## Electron affinity, ionisation energy and mean nearest-neighbour distance of films with (10-10) faces that contain selenium: calculated values

For 8 films with (10-10) faces that contain selenium, I calculated the electron affinity, ionisation energy and mean nearest-neighbour distance with PBEsol in the unnamed code. The results are in the table below.

```
crystal               crystal structure                    film  electron affinity (eV)  ionisation energy (eV)  mean nearest-neighbour distance (Å)
Sn3Te2Se(10-10)                   P-3m1                  15.1 Å                     4.2                     4.3                                 2.94
Pb2SeS(10-10)                      R-3m                   4.9 Å                     3.6                     4.8                                 2.77
MgZnSe2(10-10)                     R-3m                   7.7 Å                     4.6                     5.0                                 2.46
Zn2CdSe3(10-10)                  P6_3mc                   7.1 Å                     4.1                     5.6                                 2.43
CdSe(10-10)                    wurtzite                  18.6 Å                     4.8                     5.7                                 2.60
Zn2CdHg3Se3S3(10-10)               P31m                   6.2 Å                     4.2                     5.9                                 2.38
Si5Se2O8(10-10)                       –  7 Å, Se at the surface                     4.7                     6.1                                 1.74
MgCd5SeS5(10-10)                   P31m                   6.2 Å                     3.9                     6.1                                 2.46
```

- The largest mean nearest-neighbour distance belongs to Sn3Te2Se(10-10) (2.94 Å), and the smallest mean nearest-neighbour distance to Si5Se2O8(10-10) (1.74 Å).
- Crystals with a larger mean nearest-neighbour distance tend, on the whole, to have a lower ionisation energy.
- For CdSe(10-10) and MgZnSe2(10-10) the tendency is reversed. The mean nearest-neighbour distance is 2.60 Å for CdSe(10-10) and 2.46 Å for MgZnSe2(10-10), while the ionisation energy is 5.7 eV and 5.0 eV, so that the ionisation energy of CdSe(10-10) is higher despite its larger mean nearest-neighbour distance.